Calculated band gap and effective electron mass of 13 crystals that contain tin are given below. Method: PBEsol. Program: SIESTA. Structures: relaxed with r2SCAN prior to these calculations. Mean atomic masses are taken from the formulas, not from the calculations.

\begin{tabular}{lrrrr}
\hline
crystal & structure & band gap (eV) & mean atomic mass (u) & electron mass (mₑ) \\
\hline
BaAl2SnO6 & R32 & 0.3 & 41 & 0.19 \\
BaSnO3 & cubic perovskite & 0.5 & 61 & 0.12 \\
BaSn2PbO6 & Amm2 & 0.9 & 68 & 0.29 \\
BaCaSn2O6 & P4/mmm & 0.9 & 51 & 0.17 \\
CaSn2PbO6 & Pmm2 & 1.1 & 58 & 0.24 \\
WSnO5 & Pmc2\_1 & 1.3 & 55 & 1.42 \\
Hf2SnO6 & Immm & 1.9 & 64 & 0.64 \\
Zn2GeSnO6 & R3 & 1.9 & 42 & 0.20 \\
HfSnO4 & R-3m & 2.2 & 60 & 0.35 \\
Ba3HfSnO7 & I4mm & 2.7 & 68 & 0.50 \\
Sr3HfSnO7 & I4mm & 2.9 & 56 & 0.43 \\
Si3SnO8 & P1 & 3.8 & 28 & 1.10 \\
Li2SnF6 & P321 & 5.3 & 27 & 0.78 \\
\hline
\end{tabular}

Band gap: maximum 5.3 eV (Li2SnF6), minimum 0.3 eV (BaAl2SnO6). In most cases, the larger the effective electron mass, the larger the band gap. One exception: WSnO5, with effective electron mass 1.42 mₑ, has a band gap of 1.3 eV, while Sr3HfSnO7, with effective electron mass 0.43 mₑ, has 2.9 eV. So WSnO5 has the larger effective electron mass but its band gap is smaller.